Density, mean nearest-neighbour distance and formation energy of crystals of three elements

The following table contains calculated density, mean nearest-neighbour distance and formation energy for 11 crystals of three elements. All calculations used PET-MAD-S 1.6 and were run in UPET 0.3.1.

<table>
<tr><th>crystal</th><th>density (g/cm³)</th><th>mean nearest-neighbour distance (Å)</th><th>formation energy (eV/atom)</th></tr>
<tr><td>Al5AsP4 (R3m)</td><td>2.6</td><td>2.378</td><td>-0.7087</td></tr>
<tr><td>KNa3Ga6 (I4mm)</td><td>3.6</td><td>2.781</td><td>-0.1741</td></tr>
<tr><td>Li7Ag2N3 (R-3m)</td><td>3.7</td><td>2.047</td><td>-0.3026</td></tr>
<tr><td>Ca2SbF (R-3m)</td><td>3.7</td><td>2.916</td><td>-1.9661</td></tr>
<tr><td>CsTe2Se6 (R-3m)</td><td>4.5</td><td>2.744</td><td>-0.1046</td></tr>
<tr><td>NbCu3S4 (I-42m)</td><td>4.6</td><td>2.292</td><td>-0.6801</td></tr>
<tr><td>GaAlN2 (Pmc2_1)</td><td>4.8</td><td>1.903</td><td>-1.1643</td></tr>
<tr><td>BaAlSn (P-6m2)</td><td>4.8</td><td>3.037</td><td>-0.5780</td></tr>
<tr><td>Sc3InN (Pm-3m)</td><td>5.0</td><td>2.411</td><td>-1.2893</td></tr>
<tr><td>BaZn2P2 (I4/mmm)</td><td>5.2</td><td>2.648</td><td>-0.8508</td></tr>
<tr><td>GeSnPb4 (P3m1)</td><td>7.6</td><td>2.843</td><td>0.1948</td></tr>
</table>

The formation energy and the mean nearest-neighbour distance do not appear to be correlated in any obvious way for these crystals. The mean nearest-neighbour distance ranges from 1.903 Å for GaAlN2 to 3.037 Å for BaAlSn.